Minimum direct gaps of crystals that contain nitrogen

Given below are minimum direct gaps of 7 crystals that contain nitrogen, as calculated with SCAN using VASP 6.6.1. Structures were relaxed beforehand with r2SCAN, not with the method used here. No calculation was needed for the mean atomic mass, which follows directly from the formula.

```
crystal,mean atomic mass (u),minimum direct gap (eV)
P3N5 (Imm2),20.37,3.9
As3N5 (Imm2),36.85,1.9
Y6ScInN8 (C2/m),50.33,1.1
YN (rock salt),51.46,1.0
NbN (I4_1md),53.46,0.8
Sb3N5 (Imm2),54.41,0.6
Sn3N4 (P6_3/m),58.88,0.4
```

The mean atomic mass and the minimum direct gap give exactly opposite orderings of all crystals listed. A steady fall in minimum direct gap is seen as one element moves down its group: P3N5 3.9 eV, As3N5 1.9 eV, Sb3N5 0.6 eV. Of all entries, P3N5 has the largest minimum direct gap (3.9 eV) and Sn3N4 the smallest (0.4 eV).